The table below holds minimum direct gap, electron affinity and ionisation energy for 12 films that contain gallium. All values were calculated with PBE+D3 using VASP. Before the runs, all structures had been relaxed with PBEsol.

| crystal | crystal structure | film | minimum direct gap (eV) | electron affinity (eV) | ionisation energy (eV) |
|---|---|---|---|---|---|
| Al4GaAs5(100) | I-4 | 18.0 Å | 0.7 | 4.29 | 5.0 |
| AlGaPN(11-20) | P3m1 | 8.7 Å | 0.8 | 4.13 | 5.0 |
| GaP(110) | zinc blende | 3.8 Å | 2.1 | 3.73 | 5.6 |
| AlGaBP3(010) | Imm2 | 7.2 Å | 0.9 | 4.81 | 5.0 |
| Ga2AsN(11-20) | R3m | 7.1 Å | 0.6 | 4.35 | 4.9 |
| AlGaInSb3(100) | Imm2 | 4.4 Å | 0.9 | 3.89 | 4.8 |
| AlGa2Sb3(010) | Imm2 | 19.5 Å | 0.9 | 4.05 | 4.6 |
| Ga5SbAs4(100) | Imm2 | 8.2 Å | 0.9 | 3.91 | 4.8 |
| Ga2O3(100) | C2/m | 17.9 Å | 2.3 | 4.77 | 7.0 |
| GaPO4(110) | C222_1 | 9.9 Å | 4.0 | 4.14 | 8.1 |
| GaAlN2(11-20) | P3m1 | 7.9 Å | 2.2 | 3.53 | 5.7 |
| GaAlAs2(11-20) | R3m | 12.1 Å | 1.3 | 4.19 | 5.1 |

Crystals with a larger minimum direct gap mostly have a higher ionisation energy as well. AlGaInSb3(100) vs Al4GaAs5(100): the minimum direct gap of AlGaInSb3(100) is larger (0.9 eV vs 0.7 eV), its ionisation energy lower (4.8 eV vs 5.0 eV). Contrary to the trend. The 4 crystals that contain arsenic average 0.9 eV in minimum direct gap. The others average 1.8 eV.